Pair interaction energy and density of states near the Fermi level in a set of point defects in crystals that contain aluminium

We calculated the pair interaction energy and density of states near the Fermi level of 11 point defects in crystals that contain aluminium with r2SCAN, using the unnamed code, and the results are collected in the table.

| crystal | crystal structure | defect | pair interaction energy, negative for attraction (eV) | DOS within 0.4 eV of the Fermi level (states/eV per atom) |
|---|---|---|---|---|
| ThAl2 | cubic Laves | middle pair of Zn dopants, cell of 24 atoms | 0.01 | 0.774 |
| TiAl | P4/mmm | close pair of Ge dopants, cell of 32 atoms | 0.05 | 0.741 |
| ScAl | CsCl type | middle pair of Au dopants, cell of 32 atoms | 0.01 | 0.572 |
| TiAl2 | I4_1/amd | far pair of Ge dopants, cell of 24 atoms | 0.10 | 0.464 |
| Mn3Al10 | P6_3/mmc | close pair of Ga dopants, cell of 26 atoms | -0.03 | 0.401 |
| AlPd | CsCl type | middle pair of Ga dopants, cell of 32 atoms | 0.00 | 0.322 |
| AlRh | CsCl type | close pair of Co dopants, cell of 32 atoms | -0.04 | 0.322 |
| AlNi | CsCl type | close pair of Si dopants, cell of 32 atoms | 0.12 | 0.312 |
| Al3Ni2 | P-3m1 | close pair of Cu dopants, cell of 45 atoms | 0.03 | 0.236 |
| NbAl6W | I4/mmm | far pair of Zn dopants, cell of 32 atoms | 0.19 | 0.226 |
| TaAlCo2 | Heusler | middle pair of Ir dopants, cell of 32 atoms | -0.04 | 0.207 |

We see no systematic link between the pair interaction energy and the density of states near the Fermi level among these crystals.